Using the unnamed code with r2SCAN, density and band gap were computed for 10 crystals of space group C2, and these values make up the table below. Unlike the other columns, the mean atomic mass comes from the chemical formula, not from the calculations.

```
crystal	density (g/cm³)	band gap (eV)	mean atomic mass (u)
Ti4Ni3Si3Ge2	5.89	0.00	49.76
HfTi4RuC2N4	7.52	0.00	45.92
AgAuPb3	11.72	0.00	185.29
HfNiSi2Ge2	7.84	0.00	73.10
ZrNiSi2Ge2	6.17	0.00	58.56
AlGa2In3Sb4P2	5.10	0.27	88.32
Cu3PSe2S2	4.92	0.72	55.46
Al2GaAg3Se6	5.17	0.95	76.76
AlGa2In3P6	4.21	1.66	58.06
Li4ZrCO6	2.88	5.00	18.92
```

If the rows are compared pairwise, the one with the higher density usually has the smaller band gap. Al2GaAg3Se6 runs against this trend. Its density is higher than that of AlGa2In3Sb4P2 (5.17 g/cm³ against 5.10 g/cm³), yet its band gap is larger (0.95 eV against 0.27 eV).